### Table of band gaps for crystals of space group P-3m1

Below are band gaps for 6 crystals of space group P-3m1. They come from calculations with QSGW, carried out in VASP. All structures had first been relaxed using r2SCAN. The mean atomic mass needs no calculation, since it follows from the formula of each crystal.

| crystal | mean atomic mass (u) | band gap (eV) |
|---|---|---|
| Ti2CN4 | 23.4 | 2.30 |
| Ca2MgO3 | 25.4 | 7.79 |
| Ca2CdO3 | 40.1 | 5.17 |
| Zr2CN4 | 35.8 | 3.48 |
| LaScAl2O6 | 33.4 | 6.62 |
| Hf2CN4 | 60.7 | 4.27 |

Mean atomic mass and band gap do not appear to be connected in any clear way here. For Ti2CN4 2.30 eV, Zr2CN4 3.48 eV, Hf2CN4 4.27 eV, only one element changes, moving down a group, and the band gap rises throughout.

For the 3 entries that contain oxygen, the mean band gap is 6.53 eV. The remaining entries give 3.35 eV. Of all entries, Ca2MgO3 shows the largest band gap (7.79 eV) and Ti2CN4 the smallest (2.30 eV).